The table below lists the mean nearest-neighbour distance and density of states near the Fermi level of 8 crystals of three elements, all calculated with HSEsol+SOC in the unnamed code.

| crystal | mean nearest-neighbour distance (Å) | DOS within 0.2 eV of the Fermi level (states/eV per atom) |
|---|---|---|
| ScHfSn (P4/nmm) | 2.979 | 0.4 |
| ZrTaN2 (Pmma) | 2.220 | 0.3 |
| ScHfAl (P4/nmm) | 2.925 | 0.7 |
| TaNbN2 (Pmma) | 2.183 | 0.1 |
| TaMoN2 (Pmma) | 2.158 | 0.3 |
| Al2Ni3Cu (P4/mmm) | 2.428 | 0.3 |
| ScHfSb (P4/nmm) | 2.923 | 0.6 |
| Al2CuRh3 (P4/mmm) | 2.516 | 0.3 |

As a rule of thumb for this table, a larger mean nearest-neighbour distance goes along with a higher density of states near the Fermi level, though not in every case. ScHfSn and ScHfAl break the pattern: ScHfSn has the larger mean nearest-neighbour distance of the two (2.979 Å versus 2.925 Å), and still its density of states near the Fermi level (0.4 states/eV per atom) is lower than that of ScHfAl (0.7 states/eV per atom). ScHfSn shows the largest mean nearest-neighbour distance in this set, 2.979 Å, and TaMoN2 the smallest, 2.158 Å.